**Table of shear modulus, Debye temperature and band gap for crystals of space group Fm-3m**

Using Quantum ESPRESSO with PBEsol, we calculated the shear modulus, Debye temperature and band gap for 12 crystals of space group Fm-3m. The table shows what came out.

| crystal | shear modulus (GPa) | elastic Debye temperature (K) | band gap (eV) |
|---|---|---|---|
| Mg2RuH6 | 56 | 648.95 | 3.0 |
| RbKCd2F6 | 23 | 293.38 | 2.9 |
| Ca6GeO8 | 73 | 623.95 | 2.8 |
| Ag2SiF6 | 9 | 186.58 | 2.2 |
| Sr6GeO8 | 57 | 445.90 | 1.7 |
| Ba2NaClO6 | 54 | 440.63 | 0.9 |
| Sr2TiMnO6 | 119 | 684.31 | 0.8 |
| NbW3 | 131 | 369.80 | 0.0 |
| VW3 | 129 | 375.91 | 0.0 |
| MgMn6InC2 | 90 | 517.32 | 0.0 |
| AlPt7 | 79 | 274.96 | 0.0 |
| Sc6In2CN | 89 | 535.26 | 0.0 |

The band gap and the shear modulus mostly move in opposite directions here. Mg2RuH6 and Ag2SiF6 go against this. Although Mg2RuH6 has the larger band gap of the two, 3.0 eV against 2.2 eV, its shear modulus is higher, 56 GPa against 9 GPa.